## A table of band gap and volume per atom for crystals that contain selenium

The values in the table are the band gap and volume per atom of 10 crystals that contain selenium, each calculated with revPBE in SIESTA 5.4.2.

| crystal | structure | band gap (eV) | volume per atom (Å³) |
|---|---|---|---|
| TaTl3Se4 | I-43m | 2.3 | 34.216 |
| NbTl3Se4 | I-43m | 2.2 | 34.141 |
| VTl3Se4 | I-43m | 1.6 | 32.447 |
| Pb3TeSeS | Imm2 | 0.6 | 31.898 |
| Zn3Cd2TeSe4 | Imm2 | 0.5 | 28.777 |
| Cd5Te4Se | C2/m | 0.0 | 28.041 |
| AuBiTeSe | R3m | 0.0 | 27.636 |
| AuSbTeSe | R3m | 0.0 | 26.470 |
| Zn5Te4Se | C2/m | 0.0 | 23.499 |
| Cd2SeS | P4/mmm | 0.0 | 22.959 |

Where only one element changed, moving down its group, the band gap went up steadily: VTl3Se4 1.6 eV, NbTl3Se4 2.2 eV, TaTl3Se4 2.3 eV. Crystals with a larger band gap mostly had a larger volume per atom as well. Among the 3 crystals that contain thallium, the band gap averaged 2.0 eV, against 0.2 eV among the rest. revPBE usually gives band gaps that are smaller than those found by measurement.